## Table of minimum direct gaps for crystals that contain fluorine

The table below lists minimum direct gaps for 9 crystals that contain fluorine. These are calculated values, obtained with PBE0@PBE using GPAW 26.7.0. Before these calculations, the structures had been relaxed with a different method, PBE. Keep in mind that the average atomic mass is simply worked out from the formula and involves no calculation of the crystal. It is worth remembering that a calculation of this type cannot say whether a crystal can be made. Some of the ones listed here exist only on paper.

| crystal | mean atomic mass (u) | minimum direct gap (eV) |
|---|---|---|
| MgF2 (fluorite) | 21 | 9.816 |
| CaBPF10 (P-62m) | 21 | 10.570 |
| K2SiF6 (Fm-3m) | 24 | 10.242 |
| SrBPF10 (P-62m) | 25 | 10.517 |
| BaBPF10 (P-62m) | 28 | 10.431 |
| KF (rock salt) | 29 | 8.843 |
| PbBPF10 (P-62m) | 34 | 9.029 |
| CaCdF4 (Pmmn) | 38 | 7.027 |
| SrF2 (fluorite) | 42 | 9.685 |

On the whole, the minimum direct gap goes down as the mean atomic mass goes up: where the mean atomic mass is higher, the minimum direct gap is usually smaller. SrBPF10 and MgF2 are a case where the trend breaks. Although SrBPF10 has the higher mean atomic mass, at 25 u versus 21 u, its minimum direct gap is larger, at 10.517 eV versus 9.816 eV. The mean minimum direct gap is 10.137 eV for the 4 crystals that contain boron and 9.123 eV for all the others.